Below are calculated distance to the site's neighbours and maximum gap near the Fermi level for 9 point defects in crystals that contain oxygen. The values come from PBEsol calculations run in VASP.

```
crystal	crystal structure	defect	mean distance to neighbours (Å)	max. gap near the Fermi level (eV)
BaSrTi2O6	Amm2	Ni-doped, cell of 40 atoms	1.92	0.59
MgCr2O4	I4_1/amd	Sb-doped, cell of 28 atoms	2.12	0.73
Hg6Si2O7	C2/m	8.33% Cd	2.12	1.21
Na3ClO	Pm-3m	Li-doped, cell of 40 atoms	1.92	2.10
MgZnO2	Pmm2	16.7% Bi	2.37	2.25
Ga3InO6	R3	Sc-doped, cell of 40 atoms	2.12	2.39
SnSiO4	P2_1	F-doped, cell of 24 atoms	1.77	2.71
ScAl3O6	R3	Zr-doped, cell of 40 atoms	2.15	5.03
BPO4	I-4	20% Zn	1.88	6.16
```

No systematic dependence of the distance to the site's neighbours on the maximum gap near the Fermi level is apparent. MgZnO2 with 16.7% Bi has the largest distance to the site's neighbours in the table (2.37 Å), and F-doped SnSiO4 has the smallest distance to the site's neighbours (1.77 Å).